## Calculated density, shortest interatomic distance, volume per atom and minimum direct gap of crystals of space group R-3m

We begin with a table of 10 crystals of space group R-3m, giving the density, shortest interatomic distance, volume per atom and minimum direct gap of each as calculated with PBEsol in the unnamed program.

```
crystal  density (g/cm³)  shortest distance (Å)  volume per atom (Å³)  minimum direct gap (eV)
SrHfN2              8.73                  2.245                 13.99                     0.74
LuAgSe2             8.21                  2.801                 22.30                     1.94
RhAgO2              8.06                  2.027                 12.50                     0.72
CrAgO2              6.80                  1.975                 11.72                     0.76
CuCrO2              5.71                  1.829                 10.73                     1.16
Ga2O3               5.28                  1.876                 11.78                     2.90
KTlS2               5.14                  2.729                 24.86                     1.02
B6As                3.62                  1.726                  9.16                     2.65
NaYS2               3.31                  2.723                 22.09                     2.97
B6P                 2.62                  1.733                  8.66                     2.42
```

- The density and the minimum direct gap broadly move in opposite directions: the crystals with a higher density are, for the most part, those with a smaller minimum direct gap.
- Compare LuAgSe2 with CrAgO2. The density of LuAgSe2 is higher (8.21 g/cm³ against 6.80 g/cm³), while its minimum direct gap is larger (1.94 eV against 0.76 eV).
- Comparing Ga2O3 with B6P gives another exception. Although Ga2O3 has the higher density, at 5.28 g/cm³ against 2.62 g/cm³, its minimum direct gap of 2.90 eV is larger than the 2.42 eV found for B6P.
- Taking the 3 crystals that contain silver on their own, we find a mean minimum direct gap of 1.14 eV. For the remainder the mean is 1.98 eV.
- Looking down the minimum direct gap column, the values run from 0.72 eV for RhAgO2 up to 2.97 eV for NaYS2.